# Crystals that contain lead: maximum zone-centre phonon frequency without LO shift, minimum optical phonon frequency and minimum direct gap

The table below lists the maximum zone-centre phonon frequency without LO shift, minimum optical phonon frequency and minimum direct gap of 7 crystals that contain lead, all calculated with PBEsol in VASP 6.6.1.

| crystal | structure | max. phonon at Γ, no LO shift (cm⁻¹) | min. optical phonon at Γ (cm⁻¹) | minimum direct gap (eV) |
|---|---|---|---|---|
| NbCoPb | half-Heusler | 242.94 | 182.22 | 1.3 |
| Ca2Pb | antifluorite | 169.39 | 127.66 | 0.7 |
| SnPbTeS | R3m | 163.36 | 40.75 | 1.0 |
| CdPbSeS | P3m1 | 271.12 | 17.73 | 1.5 |
| SnPbTe2 | P4/nmm | 103.15 | 15.53 | 0.2 |
| CdPbTe2 | R3m | 142.07 | 14.01 | 1.3 |
| ZrSn2PbO6 | Fm-3m | 800.15 | -213.33 | 1.7 |

Of all entries, ZrSn2PbO6 shows the largest minimum direct gap (1.7 eV). At the other end stands SnPbTe2, with 0.2 eV. Taken as a whole, the entries with a larger minimum direct gap also show a higher maximum zone-centre phonon frequency without LO shift in most cases. One departure concerns CdPbTe2 and Ca2Pb. The minimum direct gap is 1.3 eV for CdPbTe2 and 0.7 eV for Ca2Pb, while the maximum zone-centre phonon frequency without LO shift is 142.07 cm⁻¹ and 169.39 cm⁻¹ respectively, so the maximum zone-centre phonon frequency without LO shift of CdPbTe2 is lower despite the larger minimum direct gap. Averaged over the 3 crystals that contain tellurium, the minimum direct gap is 0.8 eV. The remaining crystals average 1.3 eV. Negative entries in the phonon frequency table should be read as imaginary frequencies, and they indicate that the structure is not stable in this form.